# Crystals that contain manganese, calculated maximum zone-centre phonon frequency without LO shift, Young's modulus and bulk modulus

Listed here are 17 crystals that contain manganese and their maximum zone-centre phonon frequency without LO shift, Young's modulus and bulk modulus, each value calculated by UPET with PET-OMat-S.

| crystal | structure | max. phonon at Γ, no LO shift (cm⁻¹) | Young's modulus (GPa) | bulk modulus (GPa) |
|---|---|---|---|---|
| MnCoB4 | Pmm2 | 849 | 409 | 276 |
| Mn2Ir7 | P-31m | 247 | 407 | 230 |
| Mn3Pt2Re3 | P-6m2 | 240 | 310 | 265 |
| MnMoP2 | P-3m1 | 443 | 261 | 165 |
| TiNbMn2O8 | Cmmm | 741 | 234 | 182 |
| Mn3Fe5 | Im-3m | 316 | 219 | 210 |
| NbMnSi2 | Pmn2_1 | 431 | 205 | 167 |
| Mn2Co3Pt3 | Pmm2 | 248 | 185 | 88 |
| MnFeSe2 | P-3m1 | 223 | 117 | 106 |
| Li2MnZnO4 | P-6m2 | 574 | 97 | 101 |
| Mn2CdSi | P4/mmm | 330 | 78 | 115 |
| LuMnIn2Ni4 | R-3m | 216 | 77 | 113 |
| Mn3CoTe4 | P-3m1 | 164 | 65 | 49 |
| Mn2Cd4Se3S3 | P3m1 | 299 | 42 | 49 |
| Mn3ZnTe4 | P-43m | 186 | 37 | 41 |
| MnCdSe2 | R3m | 203 | 35 | 46 |
| MnCdTe2 | P3m1 | 176 | 32 | 36 |

Of all entries, MnCoB4 has the highest bulk modulus, 276 GPa, and MnCdTe2 the lowest bulk modulus, 36 GPa. Crystals with a higher Young's modulus mostly have a higher bulk modulus, with some exceptions. One exception: the Young's modulus of Mn2Co3Pt3 is higher than that of Mn2CdSi, 185 GPa against 78 GPa, yet its bulk modulus, 88 GPa, is lower than 115 GPa. Crystals that contain tellurium (3 of them) average 42 GPa in bulk modulus. The others average 151 GPa.